We calculated the Sommerfeld coefficient and maximum lasting d-shell moment of 13 crystals of space group P4/mmm with PBEsol+DMFT, using w2dynamics, and collect the values below. Structures used here come from earlier relaxations with r2SCAN. DMFT describes the paramagnet at 600 K.

| crystal | Sommerfeld coefficient γ (mJ/(K²·mol of atoms)) | max. lasting moment of a d shell (μB) |
|---|---|---|
| NiIrSi4 | 0.4 | 0.00 |
| NiPt3Si4Ge4 | 0.9 | 0.03 |
| GaNi5P | 0.5 | 0.04 |
| NiSiGe | 0.9 | 0.05 |
| NbRh | 2.1 | 0.13 |
| Pt2WMo | 2.1 | 0.13 |
| AlGaCo2 | 1.5 | 0.17 |
| ZnCo2Si | 1.9 | 0.17 |
| TiNbAl6 | 1.6 | 0.19 |
| Al5Fe3 | 2.0 | 0.27 |
| HfAlCo2 | 3.2 | 0.30 |
| MnAl2 | 7.2 | 1.29 |
| Ca2Co2O5 | 15.8 | 1.98 |

At the top of the Sommerfeld coefficient range stands Ca2Co2O5 with 15.8 mJ/(K²·mol of atoms). At the bottom stands NiIrSi4 with 0.4 mJ/(K²·mol of atoms). Crystals with a larger Sommerfeld coefficient mostly have a larger maximum lasting d-shell moment as well.

NbRh and TiNbAl6 go against this tendency. NbRh has the larger Sommerfeld coefficient (2.1 mJ/(K²·mol of atoms) against 1.6 mJ/(K²·mol of atoms)), yet its maximum lasting d-shell moment, 0.13 μB, is smaller than that of TiNbAl6, 0.19 μB. Among the 4 crystals that contain cobalt, the Sommerfeld coefficient averages 5.6 mJ/(K²·mol of atoms). Outside this group the average is 2.0 mJ/(K²·mol of atoms).